We calculated mean nearest-neighbour distance, density and band gap for 8 crystals that contain tellurium with HISS+SOC, running the unnamed code. The values follow.

```
crystal             mean nearest-neighbour distance (Å)  density (g/cm³)  band gap (eV)
ZrTe (NiAs type)                                   2.91              7.7          0.000
Al4GeSb2Te (I-42m)                                 2.54              4.1          1.616
GeSn2Te3Se (Cm)                                    2.82              6.1          0.000
Mg5ZnTe6 (P-31m)                                   2.93              5.1          0.524
GeSn2Te4 (C2/m)                                    2.95              6.3          0.000
Al2Ga2GeSb2Te (C2)                                 2.53              4.8          1.354
Ga4GeSb2Te (I-42m)                                 2.53              5.5          0.911
GaInTe2 (I4/mcm)                                   2.82              6.0          0.276
```

Crystals with a larger band gap mostly have a smaller mean nearest-neighbour distance. An exception is Mg5ZnTe6. Its band gap, 0.524 eV, is larger than that of GeSn2Te3Se, 0.000 eV, but its mean nearest-neighbour distance, 2.93 Å, is larger than the 2.82 Å of GeSn2Te3Se.